### Calculated substitution energy and maximum atomic spin moment across point defects in crystals that contain lithium

This table covers 12 point defects in crystals that contain lithium. Its columns show the substitution energy and maximum atomic spin moment. Each value is the result of a calculation with PBE, done in VASP 6.6.1.

| crystal | crystal structure | defect | substitution energy (eV) | max. spin moment of an atom (μB) |
|---|---|---|---|---|
| Li2CdSnS4 | Pmn2_1 | Cl-doped, cell of 32 atoms | -0.1 | 0.255 |
| CsLiSO4 | P6_3 | Ba-doped, cell of 28 atoms | 1.1 | 0.083 |
| Li3Al2Pd3 | Pmm2 | Fe-doped, cell of 32 atoms | 1.4 | 2.823 |
| Li9Al4 | C2/m | Fe-doped, cell of 26 atoms | 1.8 | 2.660 |
| Li3FeN2 | Ibam | Cu-doped, cell of 24 atoms | 1.9 | 1.012 |
| LiI | NiAs type | Te-doped, cell of 48 atoms | 2.3 | 0.332 |
| SrLiSbS3 | P2_1/c | Ni-doped, cell of 24 atoms | 2.6 | 0.778 |
| LiCuAg6O4 | I222 | N-doped, cell of 24 atoms | 2.9 | 0.277 |
| Li2HfWO6 | R3 | Sc-doped, cell of 40 atoms | 2.9 | 0.113 |
| Li4BrCl3 | Cmmm | S-doped, cell of 32 atoms | 3.1 | 0.435 |
| LiC | Immm | Al-doped, −1.5% biaxial strain in the (100) plane, cell of 32 atoms | 3.4 | 0.080 |
| LiRhO2 | Fd-3m | Co-doped, cell of 32 atoms | 4.3 | 1.975 |

The substitution energy and the maximum atomic spin moment vary here without a clear connection. Group the crystals by whether they contain sulfur. The 3 that do have a mean substitution energy of 1.2 eV. The others have 2.7 eV. At the top for substitution energy stands Co-doped LiRhO2, with 4.3 eV. At the bottom stands Cl-doped Li2CdSnS4, with -0.1 eV. All defects here carry no charge. Their energies assume that atoms are exchanged with the pure elements.